# Table of band gaps for crystals of space group P3m1

The table covers 8 crystals of space group P3m1. Their band gaps were obtained from calculations with PBE0+D3(BJ) in the unnamed plane-wave code. Structure relaxation was done separately, with PBEsol, before these calculations. Unlike the other columns, the mean atomic mass does not come from the calculations but from the formula.

| crystal | band gap (eV) | mean atomic mass (u) |
|---|---|---|
| Mg6TeSeS4 | 2.770 | 40.1 |
| WPN | 1.644 | 76.3 |
| Y3ScAl4In4N12 | 3.395 | 43.6 |
| YSc3Al4In4N12 | 3.560 | 40.0 |
| YAlInN3 | 3.385 | 45.5 |
| Zn6TeSeS4 | 1.881 | 60.6 |
| Cd6TeSeS4 | 1.229 | 84.1 |
| ScAlInN3 | 3.628 | 38.1 |

Across the table, the mean atomic mass largely falls as the band gap rises. Compare Y3ScAl4In4N12 and Mg6TeSeS4: band gap 3.395 eV and 2.770 eV, mean atomic mass 43.6 u and 40.1 u. Despite the larger band gap, Y3ScAl4In4N12 has the higher mean atomic mass.